For 11 crystals of space group P-6m2, the elastic constant C11, minimum optical phonon frequency, basal-plane Drude plasma energy and basal-plane product of resistivity and mean free path given below were calculated with PBEsol, using VASP.

```
crystal,C11 (GPa),min. optical phonon at Γ (cm⁻¹),basal-plane Drude plasma energy (eV),basal-plane product of resistivity and mean free path (×10⁻¹⁶ Ω m²)
ZrVC2,264,270.99,2.626,28.4
TiNb2N3,576,166.55,3.238,14.3
ZrTiN2,513,212.03,3.466,23.0
Sr2NiCuAs2,149,76.82,4.014,17.4
BaCdPt,88,48.83,4.130,20.9
TaNb2CN2,581,134.07,4.710,10.1
SrGeSn,54,29.43,5.539,14.1
NiCu3,288,80.82,6.757,6.1
GaAg2Au,166,49.64,7.246,10.2
Au2SnBi,110,56.74,7.507,10.2
In2CuAg,87,53.79,8.137,8.8
```

In general, the elastic constant C11 is higher where the minimum optical phonon frequency is higher. ZrVC2 and TaNb2CN2 are one exception. ZrVC2 has the higher minimum optical phonon frequency of the two, 270.99 cm⁻¹ compared with 134.07 cm⁻¹, while its elastic constant C11, 264 GPa, is lower than that of TaNb2CN2, 581 GPa. Averaged over the 3 crystals that contain nitrogen, the elastic constant C11 is 557 GPa. Over the other crystals it is 151 GPa.